Using VASP, we computed the maximum atomic spin moment and gap between filled and empty levels of 19 point defects in crystals that contain fluorine at the PBEsol level. The results are listed in the table.

| crystal | crystal structure | defect | max. spin moment of an atom (μB) | gap between filled and empty levels (eV) |
|---|---|---|---|---|
| KBe2BO3F2 | R32 | B vacancy, cell of 35 atoms | 0.80 | 0.13 |
| Na2AlNiF7 | Imma | Li interstitial, cell of 45 atoms | 1.55 | 0.00 |
| RbKAl2F8 | Cmmm | Al vacancy, cell of 23 atoms | 0.49 | 1.09 |
| K2NiF4 | I4/mmm | F vacancy (next to 1 Ni), cell of 27 atoms | 1.54 | 0.03 |
| PbF2 | Immm | 6.25% O, +1.6% biaxial strain in the (110) plane | 0.40 | 0.11 |
| NaAsF6 | R-3 | Si-doped, cell of 32 atoms | 0.15 | 0.00 |
| SrCdF4 | R-3m | Ag-doped, cell of 24 atoms | 0.55 | 0.59 |
| CsAs4F13 | I-4 | O-doped, cell of 36 atoms | 0.25 | 0.78 |
| Li4NF | I4_1/a | F interstitial, cell of 25 atoms | 0.21 | 0.00 |
| PbClF | Pmmn | Se-doped, −2% biaxial strain in the (100) plane, cell of 24 atoms | 0.32 | 0.00 |
| RbKAlAgF6 | F-43m | F vacancy, cell of 39 atoms | 0.28 | 0.30 |
| CuSnF6 | P-1 | Pb-doped, cell of 32 atoms | 0.76 | 0.00 |
| Li2ZrF6 | P-31m | Cu interstitial, cell of 28 atoms | 0.19 | 0.16 |
| K2PtF6 | P-3m1 | 8.33% O | 0.53 | 0.11 |
| BaBrF | P4/nmm | 12.5% Te | 0.39 | 0.00 |
| PaNa3F8 | I4/mmm | F vacancy, cell of 23 atoms | 0.66 | 0.00 |
| Li3MnO2F2 | Cmmm | Ni-doped, cell of 32 atoms | 3.48 | 0.12 |
| LiVF3 | R3c | 12.5% Ti | 2.70 | 0.23 |
| CsKF2 | P4/mmm | F vacancy (next to 4 Cs and 2 K), cell of 31 atoms | 0.02 | 0.00 |

Across the crystals listed, the maximum atomic spin moment gives no reliable indication of the gap between filled and empty levels.